# Volume per atom, density of states near the Fermi level and formation energy of crystals that contain zirconium

For 11 crystals that contain zirconium, the table gives volume per atom, density of states near the Fermi level and formation energy as calculated with r2SCAN in the unnamed code.

<table>
<tr><th>crystal</th><th>volume per atom (Å³)</th><th>DOS within 0.2 eV of the Fermi level (states/eV per atom)</th><th>formation energy (eV/atom)</th></tr>
<tr><td>Zr2Hf2NbN5 (R3m)</td><td>11.605</td><td>0.30</td><td>-1.76</td></tr>
<tr><td>Zr3Mo2 (R-3m)</td><td>19.691</td><td>0.94</td><td>-0.02</td></tr>
<tr><td>ZrHf3Al2C2 (P3m1)</td><td>16.751</td><td>0.29</td><td>-0.79</td></tr>
<tr><td>ZrWSiGe (Pmm2)</td><td>16.965</td><td>0.48</td><td>-0.16</td></tr>
<tr><td>Y3ZrN4 (Cmmm)</td><td>13.834</td><td>0.14</td><td>-1.99</td></tr>
<tr><td>Zr3C2N (I4/mmm)</td><td>12.737</td><td>0.21</td><td>-1.40</td></tr>
<tr><td>Zr2AlRh4Sb (R-3m)</td><td>16.525</td><td>0.38</td><td>-0.90</td></tr>
<tr><td>ZrHfRuN3 (P3m1)</td><td>11.037</td><td>0.34</td><td>-1.19</td></tr>
<tr><td>ZrTaSi (Ima2)</td><td>17.526</td><td>0.51</td><td>-0.68</td></tr>
<tr><td>ZrTaMo2Si4 (Pmm2)</td><td>15.805</td><td>0.53</td><td>-0.20</td></tr>
<tr><td>ZrTa3C4 (R-3m)</td><td>11.532</td><td>0.27</td><td>-0.85</td></tr>
</table>

The volume per atom is largest for Zr3Mo2 and smallest for ZrHfRuN3, at 19.691 Å³ and 11.037 Å³. As a rule, where the volume per atom is larger, the formation energy is higher too. Compare Y3ZrN4 with ZrHfRuN3: volume per atom 13.834 Å³ against 11.037 Å³, formation energy -1.99 eV/atom against -1.19 eV/atom. The volume per atom of Y3ZrN4 is larger, and still its formation energy is lower. Similar volume per atom does not mean similar formation energy: Zr2Hf2NbN5 and ZrTa3C4 have 11.605 Å³ and 11.532 Å³, but -1.76 eV/atom and -0.85 eV/atom. Averaged over the 4 crystals that contain nitrogen, the volume per atom is 12.303 Å³, against 16.399 Å³ for the others.